Computed values of effective electron mass and volume per atom for crystals that contain barium

The table below lists the effective electron mass and volume per atom of 9 crystals that contain barium, as calculated with PBE in VASP 6.6.1.

| crystal | structure | electron mass (mₑ) | volume per atom (Å³) |
|---|---|---|---|
| Ba3SrBr4O2 | Cm | 0.37 | 32.01 |
| Ba2CaZr2HfO9 | Amm2 | 0.61 | 14.80 |
| BaCdCl2F2 | R-3m | 0.45 | 23.64 |
| Ba2Hf2H3N3 | P-4m2 | 0.39 | 15.21 |
| BaSrZrHfO6 | P2/m | 0.52 | 14.57 |
| BaTiSO2 | P4/mmm | 0.40 | 16.42 |
| Ba2SrHf2TiO9 | Cmmm | 0.82 | 13.95 |
| Ba2CaZr3O9 | Amm2 | 0.65 | 14.94 |
| BaSr2Hf4PbO12 | I4/mmm | 0.80 | 14.35 |

As a rule, those crystals whose volume per atom is larger have an effective electron mass that is smaller. An exception is BaCdCl2F2 compared with Ba2Hf2H3N3. Its volume per atom is larger: 23.64 Å³ versus 15.21 Å³. Its effective electron mass is larger: 0.45 mₑ versus 0.39 mₑ. Although the volume per atom of Ba2Hf2H3N3 (15.21 Å³) is close to that of Ba2CaZr3O9 (14.94 Å³), the two differ markedly in effective electron mass, with 0.39 mₑ and 0.65 mₑ. The 5 crystals that contain hafnium have a mean volume per atom of 14.58 Å³, compared with 21.75 Å³ for the others.

The densities here are likely slightly too low, since PBE usually gives volumes a little larger than measured.